The table lists the calculated elastic constant C44, maximum zone-centre phonon frequency without LO shift and Young's modulus of 8 crystals of space group I4/mmm, obtained with MACE-MPA-0 in MACE 0.3.16.

```json
[
  {"crystal": "La2As", "C44 (GPa)": 29, "max. phonon at Γ, no LO shift (cm⁻¹)": 143, "Young's modulus (GPa)": 81},
  {"crystal": "MoSn2", "C44 (GPa)": 59, "max. phonon at Γ, no LO shift (cm⁻¹)": 136, "Young's modulus (GPa)": 111},
  {"crystal": "Sc2Ga2As3N", "C44 (GPa)": 33, "max. phonon at Γ, no LO shift (cm⁻¹)": 503, "Young's modulus (GPa)": 113},
  {"crystal": "Fe2CoNi", "C44 (GPa)": 110, "max. phonon at Γ, no LO shift (cm⁻¹)": 223, "Young's modulus (GPa)": 146},
  {"crystal": "YNbSi4", "C44 (GPa)": 74, "max. phonon at Γ, no LO shift (cm⁻¹)": 322, "Young's modulus (GPa)": 148},
  {"crystal": "Ti3Nb2N5", "C44 (GPa)": 81, "max. phonon at Γ, no LO shift (cm⁻¹)": 544, "Young's modulus (GPa)": 329},
  {"crystal": "V2WC3", "C44 (GPa)": 109, "max. phonon at Γ, no LO shift (cm⁻¹)": 640, "Young's modulus (GPa)": 396},
  {"crystal": "HfTi2CN2", "C44 (GPa)": 155, "max. phonon at Γ, no LO shift (cm⁻¹)": 565, "Young's modulus (GPa)": 445}
]
```

- Of all entries, HfTi2CN2 has the highest elastic constant C44 and La2As the lowest elastic constant C44, with 155 GPa and 29 GPa.
- In general, the elastic constant C44 is higher for crystals whose Young's modulus is higher.
- One exception is Ti3Nb2N5, whose Young's modulus (329 GPa) is higher than that of Fe2CoNi (146 GPa) while its elastic constant C44 (81 GPa) is lower than that of Fe2CoNi (110 GPa).